# Gap between filled and empty levels, defect formation energy, maximum shift of a host atom and outward shift of the neighbours across a set of point defects in crystals that contain phosphorus

What follows is a table of 9 point defects in crystals that contain phosphorus together with their gap between filled and empty levels, defect formation energy, maximum shift of a host atom and outward shift of the neighbours. The values are not measured but calculated, using PBEsol as implemented in the unnamed code.

```
crystal        crystal structure                                             defect  gap between filled and empty levels (eV)  defect formation energy (eV)  max. shift of a host atom (Å)  mean outward shift of neighbours (Å)
In7As5P2                     R3m   As-on-P antisite (site 2 of 2), cell of 42 atoms                                      0.00                        -0.013                          0.065                                  0.06
Al3Ga2InAs2P4                 P1  Ga-on-Al antisite (site 2 of 3), cell of 36 atoms                                      1.29                         0.312                          0.008                                  0.00
Al2GaIn2P5                   R3m  In-on-Al antisite (site 1 of 2), cell of 30 atoms                                      1.07                         0.700                          0.154                                  0.14
Cu4SnP10                     R3m         Cu vacancy (3-fold site), cell of 29 atoms                                      0.00                         1.377                          0.135                                 -0.11
HgP4                      P2_1/c                 P-on-Hg antisite, cell of 40 atoms                                      0.02                         1.633                          0.669                                 -0.05
AlGaPN                    Pmn2_1                 Ga-on-P antisite, cell of 32 atoms                                      0.11                         2.155                          0.325                                  0.08
Ga6AsP5                     P3m1  As-on-Ga antisite (site 2 of 6), cell of 36 atoms                                      0.38                         2.284                          0.132                                  0.13
In6As5P                       Cm         As vacancy (site 5 of 5), cell of 35 atoms                                      0.00                         2.411                          0.723                                 -0.24
GaIn3P4                       Cm         In vacancy (site 2 of 3), cell of 31 atoms                                      0.00                         4.074                          0.437                                 -0.33
```

Comparing the outward shift of the neighbours with the gap between filled and empty levels, one finds that the two mostly rise together, a larger outward shift of the neighbours going with a larger gap between filled and empty levels in most of the table. The tendency does not hold everywhere. Compared with the P-on-Hg antisite in HgP4, the As-on-P antisite in In7As5P2 has the larger outward shift of the neighbours (0.06 Å against -0.05 Å) but a gap between filled and empty levels that is smaller, 0.00 eV against 0.02 eV.